Crystals that contain barium: minimum direct gaps

Listed are 7 crystals that contain barium with their minimum direct gaps, as calculated with PBE in PySCF 2.15.1. Structural relaxation preceded these calculations and was done with LDA. The mean atomic mass is not a calculated result but follows from the formula.

<table>
<tr><th>crystal</th><th>mean atomic mass (u)</th><th>minimum direct gap (eV)</th></tr>
<tr><td>BaTiO3 (P4mm)</td><td>46.64</td><td>2.13</td></tr>
<tr><td>BaTiO3 (cubic perovskite)</td><td>46.64</td><td>1.91</td></tr>
<tr><td>Ba2TiSnO6 (Fm-3m)</td><td>53.72</td><td>3.11</td></tr>
<tr><td>BaTiO3 (Amm2)</td><td>46.64</td><td>2.30</td></tr>
<tr><td>BaTiO3 (R3m)</td><td>46.64</td><td>2.42</td></tr>
<tr><td>BaSrHf2O6 (P4/mmm)</td><td>67.79</td><td>4.09</td></tr>
<tr><td>Ba2ZrSnO6 (Fm-3m)</td><td>58.06</td><td>4.35</td></tr>
</table>

In most cases, the mean atomic mass increases as the minimum direct gap does. One exception is Ba2ZrSnO6 compared with BaSrHf2O6: its minimum direct gap is larger (4.35 eV against 4.09 eV), but its mean atomic mass is lower (58.06 u against 67.79 u).